### Shear modulus, elastic constant C12 and Debye temperature of crystals that contain calcium

In this example, 14 crystals that contain calcium are compared. Their shear modulus, elastic constant C12 and Debye temperature were calculated with SevenNet-l3i5, using SevenNet.

```
crystal,shear modulus (GPa),C12 (GPa),elastic Debye temperature (K)
CaHf2SnO6 (P4/mmm),80.86,82,460.15
Ca2TiVO6 (P4/mmm),70.88,151,624.74
CaHfO2F2 (R3m),58.36,105,432.88
Sr2CaTa3O9 (P4/mmm),56.84,102,389.51
Sr4CaO5 (I4/m),56.57,47,449.62
Sr2CaRu3O9 (P4/mmm),52.50,119,430.99
CaLaRu2O6 (Fm-3m),46.05,123,389.69
Ba4CaO5 (I4/m),37.25,46,317.43
Ca6GeSnO2 (P4/mmm),33.76,32,366.93
CaAl2 (cubic Laves),24.60,41,381.87
CaZn3O4 (P3m1),23.42,87,319.45
CaZrAu2Sn2 (R3m),19.54,64,174.12
Ca3La3Pb2 (R-3m),13.44,24,155.90
Na3CaYSe4 (P-43m),11.34,24,205.44
```

The lowest Debye temperature in this set, 155.90 K, belongs to Ca3La3Pb2, and the highest Debye temperature, 624.74 K, belongs to Ca2TiVO6. In general, the shear modulus tends to be higher where the Debye temperature is higher. This is a tendency, not a strict rule. The trend does not hold everywhere. Compared with Sr2CaTa3O9, Sr2CaRu3O9 has a higher Debye temperature (430.99 K against 389.51 K), but its shear modulus is lower (52.50 GPa against 56.84 GPa). Another exception is seen when CaAl2 is compared with Ba4CaO5. Although the Debye temperature of CaAl2 is higher (381.87 K versus 317.43 K), the shear modulus of CaAl2 is lower, with 24.60 GPa against 37.25 GPa. When the mean Debye temperature is taken separately, 418.14 K is obtained for the 10 crystals that contain oxygen and 229.33 K for the others.